Crystals of three elements compared by formation energy, shear modulus and mean nearest-neighbour distance

We calculated the formation energy, shear modulus and mean nearest-neighbour distance of 16 crystals of three elements with SevenNet-0 in SevenNet, and the results are listed below.

| crystal | structure | formation energy (eV/atom) | shear modulus (GPa) | mean nearest-neighbour distance (Å) |
|---|---|---|---|---|
| BeCu3Te4 | P-43m | -0.124 | 3.32 | 2.4833 |
| Hg6SeS5 | P3m1 | -0.140 | 11.68 | 2.6087 |
| ZnCuSe2 | R3m | -0.395 | 12.49 | 2.4268 |
| LiErAg2 | P4/mmm | -0.227 | 18.27 | 3.0185 |
| Al2WMo3 | P2/m | -0.075 | 19.56 | 2.6612 |
| AlCoRh | Pmmm | -0.101 | 34.47 | 2.5048 |
| Ni3IrSi4 | Pm | -0.576 | 42.66 | 2.3332 |
| TaMo3C4 | Pm-3m | -0.104 | 50.10 | 2.2038 |
| Co4NiGe | P-6m2 | -0.013 | 53.75 | 2.3289 |
| TaAsO5 | P4/nmm | -2.041 | 56.28 | 1.7432 |
| Zr2SeN | R-3m | -1.462 | 61.92 | 2.4380 |
| Al5Co4Ni | P4/m | -0.649 | 68.68 | 2.4673 |
| YInN2 | I4/mmm | -0.759 | 77.70 | 2.3739 |
| TiCrN2 | P4/mmm | -1.128 | 88.36 | 2.1018 |
| Sc5AlN6 | C2/m | -1.798 | 110.08 | 2.1731 |
| MnMo3N4 | P2/m | -0.443 | 112.13 | 2.1542 |

A larger mean nearest-neighbour distance mostly goes with a lower shear modulus in this table, although the trend is not strict. Al5Co4Ni goes against this: its mean nearest-neighbour distance is larger than that of Ni3IrSi4 (2.4673 Å against 2.3332 Å), yet its shear modulus is higher (68.68 GPa against 42.66 GPa). Compare BeCu3Te4 with Al5Co4Ni: the mean nearest-neighbour distance is almost equal, 2.4833 Å against 2.4673 Å, while the shear modulus is 3.32 GPa against 68.68 GPa.